Data brief: maximum zone-centre phonon frequency without LO shift, formation energy and minimum optical phonon frequency of crystals that contain gallium

Using PET-OMAD-S in UPET 0.3.1, the maximum zone-centre phonon frequency without LO shift, formation energy and minimum optical phonon frequency were calculated for 17 crystals that contain gallium, and the results are tabulated below.

| crystal | structure | max. phonon at Γ, no LO shift (cm⁻¹) | formation energy (eV/atom) | min. optical phonon at Γ (cm⁻¹) |
|---|---|---|---|---|
| Al2GaAs2N5 | R3m | 771.23 | -0.2651 | -53 |
| GaB2P3 | P3m1 | 745.73 | -0.2160 | 103 |
| Sc2AlGaN4 | P3m1 | 731.64 | -1.3381 | 103 |
| Ga2In3N5 | R3m | 673.81 | -0.1797 | 55 |
| Ga3In3Sb5N | Cm | 538.40 | -0.0125 | 29 |
| GaAgSiSe4 | I-4 | 412.26 | -0.4179 | 49 |
| Ga4Cl7 | R-3m | 377.82 | -0.9314 | -36 |
| Ga3AlAs4 | R3m | 359.38 | -0.3398 | 47 |
| Al2Ga2SbAs3 | Pm | 353.77 | -0.2988 | 60 |
| AlGa4As5 | Imm2 | 349.75 | -0.3330 | 59 |
| Li3MgGa4 | P-4m2 | 347.82 | -0.2195 | -92 |
| GaIn5P6 | P31m | 342.35 | -0.2277 | 53 |
| GaIn4P5 | I-4m2 | 338.08 | -0.2292 | 54 |
| Ga2AsP | P3m1 | 336.39 | -0.3440 | 60 |
| GaMo6Bi | Pm-3 | 247.98 | 0.1298 | 111 |
| Nb3V3GaGe | R3 | 232.73 | -0.2434 | 113 |
| GaIn2Te3 | P-3m1 | 122.99 | -0.2708 | 62 |

Sorting by formation energy does not bring the maximum zone-centre phonon frequency without LO shift into any clear order. Negative entries in the phonon table denote imaginary frequencies, which indicate that the structure is not stable in this form.